**Elastic constant C12, formation energy and shear modulus across crystals of three elements**

This table lists 11 crystals of three elements. For each one it gives the elastic constant C12, formation energy and shear modulus. All values were calculated with PBEsol in the unnamed code.

| crystal | C12 (GPa) | formation energy (eV/atom) | shear modulus (GPa) |
|---|---|---|---|
| Sr2SiO4 (I4/mmm) | 93.52 | −2.943 | 84.47 |
| K2Na3Cl5 (I4/mmm) | 19.37 | −1.882 | 11.94 |
| Sc2GaN3 (P-3m1) | 132.07 | −1.409 | 119.23 |
| Y3ZnN (Pm-3m) | 41.02 | −0.868 | 62.42 |
| TiSiS4 (I4_1/amd) | 38.01 | −0.861 | 45.96 |
| Ti2TaSi2 (P4/mbm) | 97.70 | −0.823 | 121.16 |
| Al2CuRh3 (P4/mmm) | 162.37 | −0.721 | 101.06 |
| NbPdSi (P-62m) | 140.72 | −0.705 | 104.26 |
| GaPd5P (P4/mmm) | 179.44 | −0.611 | 74.62 |
| LiNi2Sn (Heusler) | 122.89 | −0.286 | 29.36 |
| TiNbMo2 (F-43m) | 151.50 | −0.077 | 59.12 |

The formation energy runs from −2.943 eV/atom for Sr2SiO4 up to −0.077 eV/atom for TiNbMo2. Now compare the elastic constant C12 with the formation energy. A higher elastic constant C12 mostly comes with a higher formation energy. But look at Al2CuRh3 and LiNi2Sn. Al2CuRh3 has the higher elastic constant C12, 162.37 GPa against 122.89 GPa. Yet its formation energy is lower: −0.721 eV/atom against −0.286 eV/atom. Another exception is Sr2SiO4 and TiSiS4. Of the two, Sr2SiO4 has the higher elastic constant C12, 93.52 GPa to 38.01 GPa. Yet the formation energy of Sr2SiO4 is lower, −2.943 eV/atom to −0.861 eV/atom.